Crystals that contain zinc: formation energy and band gap

Below are the formation energy and band gap of 13 crystals that contain zinc. Each value comes from a PBE calculation carried out in Quantum ESPRESSO.

| crystal | structure | formation energy (eV/atom) | band gap (eV) |
|---|---|---|---|
| Mg2Zn3Se5 | R3m | -0.91 | 1.455 |
| Zn3Hg2Se2S3 | R3m | -0.48 | 0.000 |
| Zn2AlGaIn2O8 | C2/m | -1.79 | 1.742 |
| ZnPd3 | P6_3/mmc | -0.31 | 0.000 |
| ZnAl13Co2 | Amm2 | -0.02 | 0.000 |
| VZn3 | Cu3Au type | -0.04 | 0.000 |
| Mg2ZnO3 | C2/c | -2.22 | 2.504 |
| MgZn3Cd2O6 | P31m | -1.45 | 0.687 |
| Zn2GeSnN4 | Pc | -0.04 | 0.709 |
| Zn4HgS5 | I-4m2 | -0.68 | 1.173 |
| ZnSnO3 | R32 | -1.47 | 1.041 |
| Zn8Cu5 | I-43m | -0.09 | 0.000 |
| ZrZn4Si2GeN8 | P1 | -0.61 | 2.356 |

- Crystals with a higher formation energy tend to have a smaller band gap.
- ZrZn4Si2GeN8 and ZnSnO3 provide a counterexample. The formation energy of ZrZn4Si2GeN8 is higher (-0.61 eV/atom against -1.47 eV/atom), but the band gap of ZrZn4Si2GeN8 is larger (2.356 eV against 1.041 eV).
- Zn2GeSnN4 and Zn3Hg2Se2S3 also go against the tendency. With -0.04 eV/atom for Zn2GeSnN4 and -0.48 eV/atom for Zn3Hg2Se2S3, Zn2GeSnN4 has the higher formation energy, and yet its band gap of 0.709 eV is larger than that of Zn3Hg2Se2S3 at 0.000 eV.
- The 4 crystals that contain oxygen have a mean band gap of 1.494 eV, against 0.633 eV for the others.

Calculations like these cannot confirm that every one of these crystals is obtainable, and a number of them exist only on paper.